We calculated longitudinal speed of sound, volume per atom, transverse speed of sound and bulk modulus for 7 crystals that contain strontium with r2SCAN+SOC. The unnamed code was used for all runs. The results are listed below.

| crystal | longitudinal speed of sound (km/s) | volume per atom (Å³) | transverse speed of sound (km/s) | bulk modulus (GPa) |
|---|---|---|---|---|
| SrBiIO2 (Cmcm) | 3.318 | 23.335 | 1.87 | 41.2 |
| SrBiBrO2 (Cmcm) | 3.370 | 21.248 | 1.86 | 42.9 |
| Sr3BiAs (Pm-3m) | 3.579 | 40.247 | 2.15 | 30.1 |
| Sr3BiP (Pm-3m) | 3.809 | 38.245 | 2.31 | 32.3 |
| Sr3BiN (Pm-3m) | 4.208 | 28.484 | 2.65 | 47.3 |
| SrTaNO2 (Pmc2_1) | 6.112 | 13.224 | 3.50 | 166.3 |
| SrTaNO2 (C2/m) | 6.547 | 13.178 | 3.74 | 192.3 |

The highest bulk modulus is found for SrTaNO2 (C2/m), with 192.3 GPa. The lowest is found for Sr3BiAs, with 30.1 GPa. Where the volume per atom is larger, the bulk modulus is mostly lower. An exception: Sr3BiN has a larger volume per atom than SrBiIO2 (28.484 Å³ against 23.335 Å³), yet its bulk modulus of 47.3 GPa is higher than the 41.2 GPa of SrBiIO2.

Whether every crystal here can be made is not shown by these calculations. Some are known only on paper.